## Young's modulus and basal-plane Drude plasma energy of crystals that contain scandium

I ran PBEsol calculations in the unnamed code for 6 crystals that contain scandium. The table gives their Young's modulus and basal-plane Drude plasma energy.

```
crystal           Young's modulus (GPa)  basal-plane Drude plasma energy (eV)
Sc2AsS (R-3m)                    158.52                                   4.9
ScTiN2 (P4/mmm)                  458.27                                   5.9
Y2Sc2O (P4/mmm)                  115.66                                   3.4
ScVN2 (R-3m)                     467.00                                   4.6
Sc2Ge (P6_3/mmc)                 103.79                                   2.6
ScSe (NiAs type)                 136.24                                   3.4
```

Crystals with a higher Young's modulus mostly have a higher basal-plane Drude plasma energy as well. It is a tendency, not a strict rule. Compare ScVN2 with Sc2AsS. ScVN2 has the higher Young's modulus of the two, 467.00 GPa against 158.52 GPa. Its basal-plane Drude plasma energy is still lower, 4.6 eV against 4.9 eV.